I calculated the density and mean nearest-neighbour distance of 9 crystals with the spinel structure with LDA, using Quantum ESPRESSO 7.5, and the values are collected in the table below.

| crystal | density (g/cm³) | mean nearest-neighbour distance (Å) |
|---|---|---|
| CuRh2Te4 | 8.034 | 2.56 |
| CuRh2Se4 | 7.463 | 2.38 |
| V2InO4 | 5.926 | 2.03 |
| MgRh2O4 | 6.456 | 2.00 |
| MgGa2O4 | 5.330 | 1.96 |
| TiFe2O4 | 5.180 | 1.89 |
| Mg2TiO4 | 3.737 | 1.89 |
| V2GaO4 | 5.830 | 1.86 |
| V2AlO4 | 4.925 | 1.82 |

There is a loose tendency for crystals with a higher density to have a larger mean nearest-neighbour distance too. I'd point out V2GaO4 and TiFe2O4 as a counterexample. V2GaO4 has a density of 5.830 g/cm³ and TiFe2O4 one of 5.180 g/cm³, while their mean nearest-neighbour distances are 1.86 Å and 1.89 Å, so the mean nearest-neighbour distance of V2GaO4 is smaller. The mean nearest-neighbour distance goes up with each heavier member of the group: V2AlO4 1.82 Å, V2GaO4 1.86 Å, V2InO4 2.03 Å. Of all the crystals here, CuRh2Te4 has the largest mean nearest-neighbour distance, 2.56 Å, and V2AlO4 the smallest mean nearest-neighbour distance, 1.82 Å.